This table holds calculated values of surface energy, density of states near the Fermi level and work function for 8 films with (10-10) faces that contain silver. The calculations used PBE and were run in GPAW.

```
crystal,crystal structure,film,surface energy (J/m²),DOS within 0.2 eV of the Fermi level (states/eV per atom),work function (eV)
AgAu(10-10),R-3m,4.2 Å,0.790,0.3,4.833
TiAgGe(10-10),P-62m,17.5 Å,1.268,0.9,3.867
GaAg2(10-10),P-62m,20.3 Å,0.758,0.3,4.447
Na2AgSn(10-10),P6_3/mmc,12.6 Å,0.509,0.5,3.048
NiCu2Ag(10-10),P-3m1,4.6 Å,1.115,0.7,4.779
CoAg(10-10),R-3m,4.7 Å,1.091,1.4,4.547
LiAg(10-10),R-3m,4.2 Å,0.718,0.4,3.597
AgPt(10-10),R-3m,6.5 Å,1.308,0.6,4.984
```

The work function and the surface energy tend to move together. Where the work function is larger, the surface energy is mostly higher too. An exception appears between AgAu(10-10) (work function 4.833 eV, surface energy 0.790 J/m²) and TiAgGe(10-10) (work function 3.867 eV, surface energy 1.268 J/m²). The work function is larger for AgAu(10-10), but its surface energy is lower. The surface energy spans from 0.509 J/m² for Na2AgSn(10-10) to 1.308 J/m² for AgPt(10-10). The work function barely separates AgAu(10-10) (4.833 eV) from NiCu2Ag(10-10) (4.779 eV), while the surface energy does: 0.790 J/m² against 1.115 J/m².